# Crystals that contain zinc: refractive index, birefringence, longitudinal speed of sound and Young's modulus

Listed here are 8 crystals that contain zinc together with their refractive index, birefringence, longitudinal speed of sound and Young's modulus. The values were computed with PBEsol in VASP 6.6.1.

| crystal | structure | long-wavelength refractive index | birefringence, extraordinary less ordinary index | longitudinal speed of sound (km/s) | Young's modulus (GPa) |
|---|---|---|---|---|---|
| ZnSe | P4_2/mnm | 2.63 | 0.01 | 4.07 | 50.7 |
| ZnBe3Te4 | P-43m | 2.81 | 0.00 | 4.43 | 87.4 |
| Mg2Zn3CdS6 | P31m | 2.32 | 0.01 | 5.23 | 62.7 |
| MgZn2S3 | P3m1 | 2.32 | -0.04 | 5.57 | 71.1 |
| La2ZnO4 | I4/mmm | 2.29 | 0.15 | 5.75 | 162.4 |
| MgZnF4 | I4_1md | 1.51 | 0.02 | 6.33 | 111.9 |
| ZnBeS2 | I-42d | 2.40 | -0.03 | 6.59 | 121.7 |
| Mg3ZnO4 | R-3m | 1.89 | -0.02 | 8.29 | 257.7 |

Among these crystals the longitudinal speed of sound is highest for Mg3ZnO4 (8.29 km/s) and lowest for ZnSe (4.07 km/s). As a tendency, the crystals whose Young's modulus is higher also show a higher longitudinal speed of sound.

An exception is found in ZnBe3Te4 and Mg2Zn3CdS6: the Young's modulus of ZnBe3Te4 is higher (87.4 GPa against 62.7 GPa), but its longitudinal speed of sound of 4.43 km/s is lower than the 5.23 km/s of Mg2Zn3CdS6. Averaged over the 4 crystals that contain magnesium, the longitudinal speed of sound is 6.36 km/s, against 5.21 km/s for the remaining crystals.